The density, formation energy and volume per atom shown here for 15 crystals that contain palladium were not measured but calculated, with r2SCAN as implemented in VASP 6.6.1. The column for the mean atomic mass was determined by the formula of each compound, not by the calculations.

| crystal | density (g/cm³) | mean atomic mass (u) | formation energy (eV/atom) | volume per atom (Å³) |
|---|---|---|---|---|
| NiPd5C2 (C2) | 10.1 | 76.9 | 0.15 | 12.66 |
| AuPd3 (Cmmm) | 13.7 | 129.1 | -0.04 | 15.63 |
| CoPd3Te2Se2 (P3m1) | 8.6 | 98.9 | -0.23 | 19.12 |
| Pd8SiPb3 (P-6m2) | 12.0 | 125.1 | -0.27 | 17.32 |
| CoNiPdSi6 (P3m1) | 5.3 | 43.6 | -0.32 | 13.66 |
| In4AuPd (P4/mmm) | 9.3 | 127.1 | -0.40 | 22.74 |
| VPdTe2S2 (P2/m) | 5.9 | 79.4 | -0.42 | 22.30 |
| InPd2As (Pmn2_1) | 9.4 | 100.6 | -0.47 | 17.85 |
| Pd4Si3Ge (P2_1) | 8.0 | 72.8 | -0.48 | 15.13 |
| CoPdPt2Si4 (Pm) | 9.9 | 83.5 | -0.60 | 14.06 |
| PdPtSi2 (Pm) | 9.9 | 89.4 | -0.61 | 14.96 |
| Pd3Pt3Si2Ge (P-62m) | 12.9 | 114.8 | -0.64 | 14.83 |
| ZnPdO2 (R-3m) | 7.3 | 50.9 | -0.91 | 11.55 |
| Ti4PdPt3Si3Sn (R3m) | 8.6 | 90.5 | -0.93 | 17.53 |
| MnPdO2 (R-3m) | 6.9 | 48.3 | -1.46 | 11.59 |

The density ranged from 5.3 g/cm³ for CoNiPdSi6 to 13.7 g/cm³ for AuPd3. A tendency was apparent for the density to be higher in crystals whose mean atomic mass was higher. A comparison of CoPd3Te2Se2 and NiPd5C2 gave a contrary result: CoPd3Te2Se2 had a higher mean atomic mass (98.9 u, against 76.9 u for NiPd5C2), but its density was lower (8.6 g/cm³, against 10.1 g/cm³). CoPd3Te2Se2 was less dense than NiPd5C2 even though its atoms were heavier. The explanation was the volume per atom, which was 19.12 Å³ for CoPd3Te2Se2 compared with 12.66 Å³ for NiPd5C2.